# Values of maximum shift of a host atom, defect formation energy and outward shift of the neighbours in point defects in crystals that contain yttrium

The table lists the maximum shift of a host atom, defect formation energy and outward shift of the neighbours of 10 point defects in crystals that contain yttrium, calculated with r2SCAN in the unnamed code.

| crystal | crystal structure | defect | max. shift of a host atom (Å) | defect formation energy (eV) | mean outward shift of neighbours (Å) |
|---|---|---|---|---|---|
| YPt2Si2 | P4/nmm | Pt-on-Si antisite (5-fold site), cell of 30 atoms | 0.278 | 1.639 | 0.182 |
| Y2InTl5 | I4/mmm | Tl vacancy (next to 2 In, 6 Tl and 4 Y), cell of 31 atoms | 0.160 | 0.505 | -0.069 |
| Y2Sc3N5 | R-3m | Y vacancy, cell of 39 atoms | 0.151 | 9.295 | 0.143 |
| LaYAl2O6 | R32 | Y-on-La antisite, cell of 40 atoms | 0.106 | -0.051 | -0.106 |
| Y2Sc2InN5 | C2/m | Y-on-Sc antisite, cell of 30 atoms | 0.085 | 0.478 | 0.069 |
| YMg | P-6m2 | Mg-on-Y antisite (next to 12 Y), cell of 24 atoms | 0.079 | -0.066 | -0.032 |
| LaY | R3m | La vacancy (site 2 of 3), cell of 23 atoms | 0.056 | 2.054 | 0.001 |
| YNbBe2Si2 | P-3m1 | Y vacancy, cell of 23 atoms | 0.050 | 5.046 | 0.006 |
| YRh3C | Pm-3m | Y vacancy, cell of 39 atoms | 0.037 | 4.829 | -0.010 |
| Y4Bi3Sb | Pm-3m | Bi-on-Sb antisite, cell of 32 atoms | 0.028 | 0.512 | 0.028 |

Maximum shift of a host atom and defect formation energy show no consistent trend with respect to each other here. The Pt-on-Si antisite in YPt2Si2 has the largest maximum shift of a host atom in the table (0.278 Å), and the Bi-on-Sb antisite in Y4Bi3Sb has the smallest maximum shift of a host atom (0.028 Å).

Neutral defects only. The reference for exchanged atoms is the pure elements.